**Static permittivity, electronic permittivity and density for crystals that contain fluorine, as calculated**

We list below the static permittivity, electronic permittivity and density of 14 crystals that contain fluorine. None of these numbers is measured: all come from r2SCAN+D4 calculations run in the unnamed plane-wave code.

```
crystal                    static relative permittivity  electronic relative permittivity  density (g/cm³)
RbPF6 (R-3)                                         4.3                              1.91              3.4
NaF (rock salt)                                     4.6                              1.82              2.9
BaSrCu2S2F2 (P4mm)                                 12.5                              5.02              5.3
RbCdF3 (cubic perovskite)                          11.6                              2.31              4.9
RbMgF3 (cubic perovskite)                           5.7                              2.15              4.2
MgF2 (P4_2/mnm)                                     5.1                              1.95              3.2
CaF2 (fluorite)                                     7.1                              2.20              3.2
CaF2 (Pnnm)                                         6.3                              2.03              2.7
RbAsF6 (R-3)                                        4.4                              1.99              3.9
LiF (rock salt)                                     8.4                              2.00              2.7
CdF2 (fluorite)                                     7.8                              2.65              6.4
MgZnF4 (I4_1md)                                     6.2                              2.17              4.1
ZnF2 (P4_2/mnm)                                     7.5                              2.42              5.0
RbZnF3 (cubic perovskite)                           7.3                              2.40              5.0
```

There is a tendency for the density and the electronic permittivity to rise together: crystals with a higher density usually have a higher electronic permittivity. RbPF6 and CaF2 (Pnnm) go against this. Although RbPF6 has the higher density of the two (3.4 g/cm³ and 2.7 g/cm³), its electronic permittivity of 1.91 is lower than the 2.03 of CaF2 (Pnnm).